Electron affinity, band gap and ionisation energy of films with (010) faces, calculated values

This entry collects the electron affinity, band gap and ionisation energy of 11 films with (010) faces. The values are results of PBE+D3(BJ) calculations performed with SIESTA. These calculations start from structures that had been relaxed with PBE.

```
crystal,crystal structure,film,electron affinity (eV),band gap (eV),ionisation energy (eV)
Ga3AlAs4(010),Cm,10.2 Å,4.03,0.905,4.9
Ga2S3(010),Cc,9.8 Å,4.21,1.869,6.1
GaAlSb2(010),Pmc2_1,22.7 Å,3.82,0.635,4.5
Al3BP4(010),Cm,3.7 Å,3.85,1.764,5.6
GaInS3(010),Cm,7.7 Å,4.08,1.987,6.1
Al4SbAsP2(010),Cm,4.1 Å,3.49,2.009,5.5
Ga2InN3(010),Cm,15.0 Å,4.35,0.774,5.1
ZnSiN2(010),Pna2_1,15.8 Å,3.36,2.670,6.0
Ga5Sb2As3(010),Cm,6.3 Å,4.47,0.285,4.8
SiGeN2O(010),Cm,4.5 Å,5.65,0.550,6.2
CuAgS(010),Cmcm,6.8 Å,4.19,0.777,5.0
```

The values of band gap lie between 0.285 eV, found for Ga5Sb2As3(010), and 2.670 eV, found for ZnSiN2(010). As a rule, the electron affinity and the band gap move in opposite directions in this table, although individual crystals may depart from this. The tendency does not hold for Ga2S3(010) and GaAlSb2(010). With an electron affinity of 4.21 eV, Ga2S3(010) lies above GaAlSb2(010) at 3.82 eV, yet the band gap of Ga2S3(010) is larger, with 1.869 eV against 0.635 eV. Ga2S3(010) and CuAgS(010) have nearly the same electron affinity (4.21 eV and 4.19 eV) but clearly different values of band gap (1.869 eV and 0.777 eV).